This table holds volume per atom and density of states near the Fermi level of 10 crystals of space group Cmm2. None of it is measured. I calculated everything with r2SCAN in VASP.

| crystal | volume per atom (Å³) | DOS within 0.2 eV of the Fermi level (states/eV per atom) |
|---|---|---|
| Si4GeSn3 | 25.49 | 0.016 |
| Cu3AsSe2S2 | 19.68 | 0.222 |
| AlIn3Sb2N2 | 22.18 | 0.247 |
| Si3Ge2PbC2 | 16.86 | 0.259 |
| Zr3TaGe2C2 | 20.27 | 0.449 |
| Zr3NbGe2C2 | 20.26 | 0.482 |
| Mo3Ge2PbC2 | 18.61 | 0.632 |
| NbW | 16.81 | 0.673 |
| Ta5W3 | 17.18 | 0.841 |
| TiTaW2 | 16.60 | 1.120 |

A larger volume per atom tends to go with a lower density of states near the Fermi level, though not in every case. Compare Zr3TaGe2C2 and Cu3AsSe2S2. The volume per atom of Zr3TaGe2C2 is larger (20.27 Å³ against 19.68 Å³), but its density of states near the Fermi level, 0.449 states/eV per atom, is higher than that of Cu3AsSe2S2, 0.222 states/eV per atom. Averaged over the 3 crystals that contain tungsten, the density of states near the Fermi level is 0.878 states/eV per atom. For the others it is 0.330 states/eV per atom.